Computed density, formation energy and mean nearest-neighbour distance of selected crystals of three elements

For 16 crystals of three elements, the density, formation energy and mean nearest-neighbour distance given below were obtained from SevenNet-l3i5 calculations performed in SevenNet 0.13.0.

| crystal | structure | density (g/cm³) | formation energy (eV/atom) | mean nearest-neighbour distance (Å) |
|---|---|---|---|---|
| Ga8As3P5 | Pm | 4.457 | -0.3816 | 2.3969 |
| SiGe5N8 | Pm | 4.841 | -0.2541 | 1.8204 |
| LiSbO3 | R-3 | 4.987 | -1.6912 | 2.0246 |
| CaPbH4 | Pmn2_1 | 5.262 | -0.0093 | 2.2879 |
| GeSn5N8 | Pm | 5.588 | 0.2322 | 2.0027 |
| HfSnS4 | Pc | 5.644 | -0.8033 | 2.5790 |
| ZrSnO4 | P-4m2 | 6.356 | -2.3925 | 2.0637 |
| Sn3PbTe4 | Pm-3m | 6.635 | -0.3217 | 3.2266 |
| GdYO3 | P3m1 | 6.875 | -3.4602 | 2.3086 |
| Ga3InN4 | C2/m | 7.022 | 0.0954 | 2.0791 |
| Al2CoRh | P4/mmm | 7.055 | -0.8636 | 2.5218 |
| Ni7Si2Ge2 | P3m1 | 7.688 | -0.3711 | 2.3289 |
| CaIrO3 | I4/mcm | 7.806 | -1.5692 | 2.0827 |
| HfV2C3 | C2/m | 8.630 | -0.5542 | 2.1095 |
| FeNiPd2 | P2/m | 9.945 | -0.0001 | 2.6387 |
| Hf5N5O2 | C2/m | 11.748 | -2.1445 | 2.1740 |

The formation energy of GeSn5N8, 0.2322 eV/atom, is the highest formation energy in the set. At the other end lies GdYO3, with -3.4602 eV/atom. Within the present data, the density gives no clear indication of the formation energy. The 5 crystals that contain oxygen have a mean formation energy of -2.2515 eV/atom, the others one of -0.2938 eV/atom.